For 15 sulfur vacancies in crystals that contain sulfur, the table gives the defect formation energy and gap between filled and empty levels as PBE calculations in GPAW yield them.

\begin{tabular}{lrrrr}
\hline
crystal & crystal structure & defect & defect formation energy (eV) & gap between filled and empty levels (eV) \\
\hline
CaSO4 & F-43m & S vacancy, cell of 23 atoms & 13.930 & 2.2 \\
NaLuS2 & R-3m & S vacancy, cell of 27 atoms & 4.618 & 0.5 \\
Zn4CdSeS4 & R3m & S vacancy (site 1 of 4), cell of 29 atoms & 3.594 & 0.9 \\
Zn2SeS & P-4m2 & S vacancy, cell of 31 atoms & 3.550 & 1.8 \\
CdZnS2 & P3m1 & S vacancy (next to 1 Cd and 3 Zn), cell of 35 atoms & 3.095 & 1.4 \\
ScAgS2 & R3m & S vacancy (4-fold site), cell of 27 atoms & 2.716 & 1.2 \\
Ga2Se2S & P1 & S vacancy (site 2 of 2), cell of 29 atoms & 2.584 & 1.3 \\
ZnIn2S4 & spinel & S vacancy, cell of 27 atoms & 2.240 & 0.7 \\
Zn5CdSeS5 & P3m1 & S vacancy (site 5 of 5), cell of 35 atoms & 1.991 & 1.8 \\
CdS & zinc blende & S vacancy, cell of 31 atoms & 1.485 & 1.6 \\
SiS2 & I-42d & S vacancy, cell of 29 atoms & 1.173 & 2.8 \\
Zr2TiSnS8 & C2/m & S vacancy (next to 1 Sn and 2 Zr), cell of 23 atoms & 1.139 & 0.6 \\
Cu3TeS3Cl & Cm & S vacancy (site 2 of 2), +0.5\% biaxial strain in the (11-20) plane, cell of 31 atoms & 1.004 & 0.7 \\
Sn2TeS3 & Ima2 & S vacancy (site 1 of 2), cell of 23 atoms & 0.979 & 0.2 \\
Al4SiGeS10 & Pmn2\_1 & S vacancy (site 4 of 8), cell of 31 atoms & 0.680 & 1.9 \\
\hline
\end{tabular}

Knowing the gap between filled and empty levels of a crystal here tells little about its defect formation energy. All defects here are neutral. Their energies assume that atoms are exchanged with the pure elements.